Table of change in volume per atom and substitution energy for gallium-doped crystals

Calculations with r2SCAN in GPAW gave the change in volume per atom and substitution energy of 13 gallium-doped crystals, which are listed in the table.

| crystal | crystal structure | defect | change in volume (%) | substitution energy (eV) |
|---|---|---|---|---|
| Si4GeC3 | Pmm2 | Ga-doped, cell of 32 atoms | 0.34 | -0.72 |
| HfSiC2 | R3m | Ga-doped, cell of 28 atoms | 1.27 | 1.61 |
| SiC | P6_3mc | Ga-doped, cell of 32 atoms | 1.36 | 2.65 |
| Ge4SnC | P3m1 | Ga-doped, cell of 24 atoms | -2.65 | -0.78 |
| TaGe2B | P3m1 | Ga-doped, cell of 36 atoms | 0.03 | 0.22 |
| ZrSiC2 | R3m | Ga-doped, cell of 28 atoms | 1.28 | 1.55 |
| GeC | P3m1 | Ga-doped, cell of 30 atoms | 0.48 | 1.01 |
| Ru4Si3Ge | R3 | Ga-doped, cell of 32 atoms | -0.12 | -0.21 |
| Si | Ia-3 | Ga-doped, cell of 32 atoms | 0.14 | 0.47 |
| Mo3Si | Pm-3n | Ga-doped, cell of 32 atoms | 0.39 | 0.43 |
| NbSi3C4 | P3m1 | Ga-doped, cell of 32 atoms | 1.43 | 1.18 |
| SnC | zinc blende | Ga-doped, cell of 32 atoms | -1.30 | 0.18 |
| WSiC2 | P6_3mc | Ga-doped, cell of 32 atoms | 1.41 | 0.93 |

In most pairs of crystals, the one with the higher substitution energy also had the larger change in volume per atom. Ga-doped HfSiC2 and Ga-doped WSiC2 did not fit this. The substitution energy of Ga-doped HfSiC2 was higher (1.61 eV against 0.93 eV), but its change in volume per atom, 1.27 %, was smaller than the 1.41 % of Ga-doped WSiC2. The 9 crystals that contain silicon averaged 0.83 % in change in volume per atom, while all other crystals averaged -0.86 %.

The energies listed are for neutral defects, taking the pure elements as the source and sink of exchanged atoms.